In the table, 15 crystals of space group Imm2 appear with their mean nearest-neighbour distance and density. Each value was calculated with PBE in the unnamed plane-wave code.

| crystal | mean nearest-neighbour distance (Å) | density (g/cm³) |
|---|---|---|
| Cd5Hg2Te6Se | 2.82 | 6.06 |
| ZnCdHgTe3 | 2.78 | 6.19 |
| ZnHg2Te3 | 2.75 | 6.88 |
| AlGa2Sb3 | 2.69 | 4.90 |
| Ti2SeS | 2.53 | 5.34 |
| Al3SbAs2 | 2.51 | 3.82 |
| PtSnSe2S2 | 2.49 | 6.00 |
| Ga3As2P | 2.42 | 4.75 |
| Si3Ge2 | 2.40 | 3.52 |
| AlGa4P5 | 2.38 | 3.66 |
| ZrHf2Ta2N5 | 2.23 | 12.82 |
| Hf3TiN4 | 2.23 | 11.76 |
| Ti3MoCN | 2.05 | 5.70 |
| Hf3Ti3N8 | 2.00 | 7.66 |
| Ge2N2O | 1.81 | 4.41 |

Knowing the density of a crystal in this set did not tell us much about its mean nearest-neighbour distance. Taking only the 3 crystals that contain hafnium, we obtained a mean density of 10.75 g/cm³, compared with 5.10 g/cm³ for all others. Reading down the column, we found the highest density for ZrHf2Ta2N5 (12.82 g/cm³) and the lowest density for Si3Ge2 (3.52 g/cm³).